The table below lists the Fermi velocity, density, formation energy and density of states near the Fermi level of 11 crystals of four elements, calculated with optB86b-vdW in VASP 6.6.1.

<table>
<tr><th>crystal</th><th>structure</th><th>mean Fermi velocity (×10⁵ m/s)</th><th>density (g/cm³)</th><th>formation energy (eV/atom)</th><th>DOS within 0.2 eV of the Fermi level (states/eV per atom)</th></tr>
<tr><td>CoNiPdPt</td><td>Pmmm</td><td>2.57</td><td>13.34</td><td>-0.01</td><td>1.413</td></tr>
<tr><td>FeNiPdPt</td><td>Pmmm</td><td>2.88</td><td>12.94</td><td>-0.12</td><td>0.912</td></tr>
<tr><td>TiAlCoCu</td><td>Pmm2</td><td>3.10</td><td>6.29</td><td>-0.22</td><td>0.770</td></tr>
<tr><td>TaAlCoCu</td><td>Pmm2</td><td>3.30</td><td>10.05</td><td>-0.06</td><td>0.669</td></tr>
<tr><td>AlCoCuW</td><td>P4mm</td><td>3.53</td><td>10.86</td><td>0.03</td><td>0.591</td></tr>
<tr><td>HfAlCoCu</td><td>Pmm2</td><td>3.67</td><td>9.45</td><td>-0.17</td><td>0.695</td></tr>
<tr><td>CuAgIrRu</td><td>P3m1</td><td>4.63</td><td>13.49</td><td>0.18</td><td>0.778</td></tr>
<tr><td>InNiAgPd</td><td>P3m1</td><td>4.71</td><td>9.96</td><td>0.04</td><td>0.603</td></tr>
<tr><td>LiMgAuPd</td><td>F-43m</td><td>8.45</td><td>8.73</td><td>-0.51</td><td>0.326</td></tr>
<tr><td>InCuAgPd</td><td>P3m1</td><td>8.47</td><td>9.80</td><td>0.00</td><td>0.334</td></tr>
<tr><td>LiMgHgPd</td><td>F-43m</td><td>9.46</td><td>8.30</td><td>-0.45</td><td>0.352</td></tr>
</table>

On the whole, the density is higher where the formation energy is higher. The trend does not hold everywhere. Compare InNiAgPd and CoNiPdPt, with a formation energy of 0.04 eV/atom and -0.01 eV/atom respectively. Although InNiAgPd has the higher formation energy, its density of 9.96 g/cm³ is lower than the 13.34 g/cm³ found for CoNiPdPt. Of the crystals in the table, CuAgIrRu has the highest formation energy (0.18 eV/atom) and LiMgAuPd the lowest formation energy (-0.51 eV/atom). The 3 crystals that contain silver have a mean formation energy of 0.07 eV/atom, compared with -0.19 eV/atom for the others.